# Minimum direct gaps of crystals with the zinc-blende structure

We ran revTPSS in VASP 6.6.1 on 6 crystals with the zinc-blende structure. What came out is the minimum direct gaps you see in the table. Before these runs, the structures had already been relaxed, using PBE. Everything is calculated except the mean atomic mass. That one you read off the formula.

| crystal | mean atomic mass (u) | minimum direct gap (eV) |
|---|---|---|
| HfC | 95.3 | 0.3 |
| SiSn | 73.4 | 0.6 |
| SiGe | 50.4 | 1.5 |
| AlAs | 51.0 | 2.1 |
| SiC | 20.0 | 4.4 |
| BN | 12.4 | 9.2 |

The minimum direct gap runs from 0.3 eV for HfC up to 9.2 eV for BN. Now compare the minimum direct gap with the mean atomic mass. A larger minimum direct gap mostly comes with a lower mean atomic mass. Here's an exception. The minimum direct gap of AlAs, 2.1 eV, is larger than the 1.5 eV of SiGe. Even so, the mean atomic mass of AlAs is higher: 51.0 u, where SiGe has 50.4 u.